The following table gives calculated values of longitudinal speed of sound, volume per atom and Young's modulus for 12 crystals with the antifluorite structure. All calculations used CHGNet 0.3.0 and were run in the chgnet package.

```
crystal  longitudinal speed of sound (km/s)  volume per atom (Å³)  Young's modulus (GPa)
Mg2Sn                                  3.54                 26.36                  11.97
Mg2Pd                                  3.84                 21.31                  29.52
Mg2Cu                                  4.28                 20.23                  32.12
Rb2Te                                  2.08                 53.09                   8.47
Mg2Ni                                  4.78                 19.19                  44.01
Mg2Ge                                  5.27                 22.09                  42.79
Ga2Au                                  2.85                 19.96                  11.25
Mg2Si                                  5.85                 21.46                  22.77
Rb2S                                   2.64                 39.82                  12.09
Mg2Pb                                  2.49                 27.90                   2.50
Rb2Se                                  2.99                 44.36                  19.32
Al2Au                                  3.86                 18.50                  14.23
```

Reading down the Young's modulus column, the highest value is that of Mg2Ni, 44.01 GPa, and the lowest value is that of Mg2Pb, 2.50 GPa. In general, the higher the longitudinal speed of sound, the higher the Young's modulus, although the trend is not strict. An exception: Mg2Si has a higher longitudinal speed of sound than Mg2Cu (5.85 km/s and 4.28 km/s), but the Young's modulus of Mg2Si, 22.77 GPa, is lower than that of Mg2Cu, 32.12 GPa. The series Mg2Si 22.77 GPa, Mg2Ge 42.79 GPa, Mg2Sn 11.97 GPa, Mg2Pb 2.50 GPa varies only one element down a group of the periodic table. The Young's modulus does not move consistently in either direction. Split the table into the 7 crystals that contain magnesium and the rest. The mean Young's modulus is 26.53 GPa for the first group and 13.07 GPa for the second.